# Summary of net spin moment per atom and degree of spin polarisation near the Fermi level for crystals of space group I4mm

The table lists the net spin moment per atom and degree of spin polarisation near the Fermi level of 14 crystals of space group I4mm, calculated with PBE in GPAW 26.7.0. The column of mean atomic mass is derived from the chemical formula alone.

\begin{tabular}{lrrr}
\hline
crystal & mean atomic mass (u) & net moment per atom (μB) & degree of spin polarisation (\%) \\
\hline
FeCoPt & 103.29 & 1.63 & 60 \\
CoNiPt & 104.24 & 0.95 & 67 \\
CoPdPt & 120.14 & 0.88 & 63 \\
AlCoRu & 62.33 & 0.72 & 15 \\
CoCuPt & 105.85 & 0.72 & 61 \\
NiCuRh & 75.05 & 0.44 & 40 \\
AlCoNi & 48.20 & 0.40 & 64 \\
K2OsBrCl5 & 58.40 & 0.22 & 100 \\
K2OsI5Br & 109.20 & 0.22 & 99 \\
K2OsBrF5 & 49.26 & 0.22 & 100 \\
LaCeTeO2 & 87.73 & 0.20 & 100 \\
SrMgVO4 & 32.41 & 0.12 & 84 \\
SrCaVO4 & 34.66 & 0.12 & 83 \\
SrVZnO4 & 38.28 & 0.11 & 78 \\
\hline
\end{tabular}

Crystals with a larger net spin moment per atom tend to have a lower degree of spin polarisation near the Fermi level, though not without exceptions. One departure from this is found for K2OsBrCl5 compared with SrVZnO4. The net spin moment per atom is larger for K2OsBrCl5 (0.22 μB against 0.11 μB), but the degree of spin polarisation near the Fermi level is higher (100 % against 78 %).

Whether each of these crystals can actually be made is not established by such calculations, and some exist only on paper.